### Films with (001) faces: minimum direct gap, electron affinity and ionisation energy

Here we have 9 films with (001) faces, and for each one the table lists the minimum direct gap, electron affinity and ionisation energy, which we calculated with HISS in the unnamed plane-wave code. Before these calculations, the crystal structures had already been relaxed with HSE06.

```json
[
  {"crystal": "Bi2SO2(001)", "crystal structure": "Pnnm", "film": "9.5 Å", "minimum direct gap (eV)": 1.70, "electron affinity (eV)": 3.8, "ionisation energy (eV)": 5.393},
  {"crystal": "BaTiS4(001)", "crystal structure": "C2/c", "film": "13.9 Å", "minimum direct gap (eV)": 2.83, "electron affinity (eV)": 3.5, "ionisation energy (eV)": 6.141},
  {"crystal": "GeN2(001)", "crystal structure": "Pa-3", "film": "4.7 Å", "minimum direct gap (eV)": 3.61, "electron affinity (eV)": 3.1, "ionisation energy (eV)": 6.027},
  {"crystal": "Ca2PN3(001)", "crystal structure": "Cmce", "film": "16.8 Å", "minimum direct gap (eV)": 3.97, "electron affinity (eV)": 1.2, "ionisation energy (eV)": 5.121},
  {"crystal": "Ag2SeO4(001)", "crystal structure": "Fddd", "film": "6.3 Å", "minimum direct gap (eV)": 4.04, "electron affinity (eV)": 4.6, "ionisation energy (eV)": 8.613},
  {"crystal": "GaBiO3(001)", "crystal structure": "Pcca", "film": "5.0 Å", "minimum direct gap (eV)": 4.26, "electron affinity (eV)": 2.2, "ionisation energy (eV)": 6.441},
  {"crystal": "ScVO4(001)", "crystal structure": "I4_1/a", "film": "13.2 Å", "minimum direct gap (eV)": 4.84, "electron affinity (eV)": 4.8, "ionisation energy (eV)": 9.637},
  {"crystal": "BaMoO4(001)", "crystal structure": "I4_1/a", "film": "9.5 Å", "minimum direct gap (eV)": 6.36, "electron affinity (eV)": 2.3, "ionisation energy (eV)": 8.710},
  {"crystal": "SrGeF6(001)", "crystal structure": "Fm-3m", "film": "12.6 Å", "minimum direct gap (eV)": 9.36, "electron affinity (eV)": 2.0, "ionisation energy (eV)": 11.390}
]
```

If you sort by ionisation energy, you'll see that the minimum direct gap mostly goes up along with it, so a higher ionisation energy tends to come with a larger minimum direct gap. If you compare BaTiS4(001) with Ca2PN3(001), it goes against the trend. BaTiS4(001) has the higher ionisation energy (6.141 eV against 5.121 eV), and still its minimum direct gap (2.83 eV) is smaller than that of Ca2PN3(001) (3.97 eV). Among these crystals, SrGeF6(001) has the largest minimum direct gap, 9.36 eV, while Bi2SO2(001) has the smallest, 1.70 eV.